Log entry, crystals with the half-Heusler structure: Grüneisen parameter, band gap and static permittivity

This table holds the Grüneisen parameter, band gap and static permittivity for 7 crystals with the half-Heusler structure. None of it is measured: the numbers were computed with PBEsol, using Quantum ESPRESSO 7.5.

| crystal | Grüneisen parameter at 300 K | band gap (eV) | static relative permittivity |
|---|---|---|---|
| LiMgP | 1.185 | 1.4 | 11.58 |
| LiZnP | 1.329 | 1.1 | 15.05 |
| RbKTe | 1.304 | 2.0 | 6.04 |
| TiPtSi | 1.532 | 0.9 | 22.95 |
| ZrPtSi | 1.566 | 1.4 | 20.07 |
| TiIrSb | 1.653 | 0.8 | 25.88 |
| TiPtGe | 1.571 | 0.9 | 23.94 |

There is a rough trend in the table: a larger Grüneisen parameter mostly comes with a higher static permittivity. Take RbKTe (Grüneisen parameter 1.304, static permittivity 6.04) and LiMgP (Grüneisen parameter 1.185, static permittivity 11.58). The first has the larger Grüneisen parameter, but its static permittivity is lower, which goes against the trend. Of all the entries, TiIrSb has the largest Grüneisen parameter, at 1.653, and LiMgP has the smallest, at 1.185. Split the table in two: the 3 crystals that contain titanium average 1.585 in Grüneisen parameter, and the rest average 1.346.